**Comparison of mean nearest-neighbour distance and effective electron mass across crystals that contain lithium**

The following values of mean nearest-neighbour distance and effective electron mass were computed for 7 crystals that contain lithium. All calculations were performed with PBEsol in VASP 6.6.1.

```
crystal                mean nearest-neighbour distance (Å)  electron mass (mₑ)
Cs2LiBiBr6 (P4/mmm)                                  2.963                 0.2
Li6BiSb (R-3m)                                       2.819                 0.3
CsRb3Li2In2Cl12 (R3m)                                2.725                 0.7
LiGaO2 (P4/mmm)                                      1.909                 0.2
NaLiAl2O4 (C222_1)                                   1.850                 0.5
LiGePO4 (I-4)                                        1.711                 3.9
Li3AgC2O6 (P1)                                       1.517                 1.2
```

Of the crystals listed, Cs2LiBiBr6 has the largest mean nearest-neighbour distance (2.963 Å), while Li3AgC2O6 has the smallest mean nearest-neighbour distance (1.517 Å). The mean nearest-neighbour distance and the effective electron mass are seen to move in opposite directions in most cases, so that crystals with a larger mean nearest-neighbour distance tend to show a smaller effective electron mass. An exception to this is found in Li6BiSb and LiGaO2. The mean nearest-neighbour distance of Li6BiSb is larger (2.819 Å against 1.909 Å), yet its effective electron mass is larger, at 0.3 mₑ compared with 0.2 mₑ.